# Current results on maximum gap near the Fermi level and substitution energy for point defects in crystals that contain antimony

I have now computed maximum gap near the Fermi level and substitution energy for 9 point defects in crystals that contain antimony with PBEsol, running CP2K 2026.2, and the results are collected in the following table.

```
crystal      crystal structure                                                                defect  max. gap near the Fermi level (eV)  substitution energy (eV)
Al3SbAsP                  P3m1  Si-doped, +2.4% biaxial strain in the (0001) plane, cell of 24 atoms                                0.50                      0.84
BiSb3Te6                     –                                      I-doped, sheet, cell of 30 atoms                                0.27                     -0.25
KSb                     P2_1/c                                            Sr-doped, cell of 32 atoms                                0.54                     -0.24
Al2Ga2SbAs3               Amm2                                            Zn-doped, cell of 48 atoms                                0.27                      0.69
Al2SbAs                   P3m1                                             P-doped, cell of 36 atoms                                0.21                     -0.20
K3Au3Sb2                  R-3m                                            Na-doped, cell of 32 atoms                                0.77                      0.28
Al7Sb3As2P2                R3m                                            Ge-doped, cell of 42 atoms                                0.53                      1.46
GeSb2Te3Se                   –                                      I-doped, sheet, cell of 28 atoms                                0.64                     -0.34
InAlSb2                  P-4m2  Si-doped, −2.25% biaxial strain in the (001) plane, cell of 32 atoms                                0.25                      1.06
```

Of the crystals in the table, Na-doped K3Au3Sb2 has the largest maximum gap near the Fermi level (0.77 eV) and P-doped Al2SbAs the smallest maximum gap near the Fermi level (0.21 eV). The values of substitution energy do not follow the maximum gap near the Fermi level in any obvious way. Averaged over the 5 crystals that contain aluminium, the maximum gap near the Fermi level is 0.35 eV. For the rest it is 0.56 eV. Each defect here is neutral, and its energy assumes that atoms are exchanged with the pure elements.